Elastic constant C44 and minimum optical phonon frequency for a set of crystals that contain zinc

The following 10 crystals that contain zinc were calculated with PBEsol in Quantum ESPRESSO, and the table gives their elastic constant C44 and minimum optical phonon frequency. Mean atomic masses follow from the formula of each crystal and are not results of the calculations.

| crystal | mean atomic mass (u) | C44 (GPa) | min. optical phonon at Γ (cm⁻¹) |
|---|---|---|---|
| ZnNiCu2 (P4/mmm) | 62.8 | 107.92 | 171.89 |
| TiZnCu2 (Heusler) | 60.1 | 109.78 | 152.96 |
| MgZn2O3 (I-4m2) | 33.8 | 67.26 | 117.06 |
| ZrZn3 (Cu3Au type) | 71.8 | 80.40 | 112.77 |
| Zn4SeS3 (P-43m) | 54.6 | 45.66 | 80.72 |
| ZnAl2Se4 (I-4) | 62.2 | 36.48 | 80.57 |
| MgZn3TeS3 (P3m1) | 55.5 | 21.23 | 41.50 |
| ZnTe (wurtzite) | 96.5 | 19.32 | 39.30 |
| ZnCdTe2 (R3m) | 108.2 | 15.76 | 33.14 |
| MgZn5Se6 (P3m1) | 68.8 | 20.08 | 28.13 |

There is a tendency for the minimum optical phonon frequency to be higher in crystals whose elastic constant C44 is higher, with some exceptions. The tendency does not hold for TiZnCu2 compared with ZnNiCu2. With a higher elastic constant C44 (109.78 GPa, against 107.92 GPa for ZnNiCu2), TiZnCu2 has a lower minimum optical phonon frequency, 152.96 cm⁻¹ against 171.89 cm⁻¹.

The mean minimum optical phonon frequency is 37.98 cm⁻¹ over the 3 crystals that contain tellurium and 106.30 cm⁻¹ over all other entries. Of the crystals listed, ZnNiCu2 has the highest minimum optical phonon frequency, at 171.89 cm⁻¹, and MgZn5Se6 the lowest, at 28.13 cm⁻¹.